For 10 crystals that contain tungsten, the density, formation energy and volume per atom were calculated with TM, using VASP 6.6.1. The results are given in the following table.

```json
[
  {"crystal": "WS3", "structure": "ReO3 type", "density (g/cm³)": 4.58, "formation energy (eV/atom)": 0.0529, "volume per atom (Å³)": 25.360},
  {"crystal": "Pd2W", "structure": "I4/mmm", "density (g/cm³)": 14.66, "formation energy (eV/atom)": 0.1013, "volume per atom (Å³)": 14.977},
  {"crystal": "W6Si2Ge", "structure": "P-62m", "density (g/cm³)": 15.37, "formation energy (eV/atom)": -0.0035, "volume per atom (Å³)": 14.789},
  {"crystal": "WSiGe", "structure": "F222", "density (g/cm³)": 11.17, "formation energy (eV/atom)": -0.1691, "volume per atom (Å³)": 14.095},
  {"crystal": "V2W", "structure": "I4/mmm", "density (g/cm³)": 11.23, "formation energy (eV/atom)": -0.0550, "volume per atom (Å³)": 14.086},
  {"crystal": "V3WSi2", "structure": "Fmm2", "density (g/cm³)": 8.10, "formation energy (eV/atom)": -0.4947, "volume per atom (Å³)": 13.419},
  {"crystal": "IrW3O8", "structure": "Immm", "density (g/cm³)": 10.69, "formation energy (eV/atom)": -1.5652, "volume per atom (Å³)": 11.285},
  {"crystal": "MgWO4", "structure": "P2/c", "density (g/cm³)": 6.87, "formation energy (eV/atom)": -2.4767, "volume per atom (Å³)": 10.959},
  {"crystal": "Ta2WMoC4", "structure": "Pmm2", "density (g/cm³)": 13.19, "formation energy (eV/atom)": -0.2469, "volume per atom (Å³)": 10.857},
  {"crystal": "Cr3W2N5", "structure": "P-6m2", "density (g/cm³)": 10.94, "formation energy (eV/atom)": -0.3816, "volume per atom (Å³)": 9.011}
]
```

In general, the volume per atom is larger where the formation energy is higher. An exception is found in Ta2WMoC4 and V3WSi2: the formation energy of Ta2WMoC4 is higher (−0.2469 eV/atom against −0.4947 eV/atom), but its volume per atom of 10.857 Å³ is smaller than the 13.419 Å³ of V3WSi2. Of all entries, WS3 has the largest volume per atom (25.360 Å³) and Cr3W2N5 the smallest (9.011 Å³).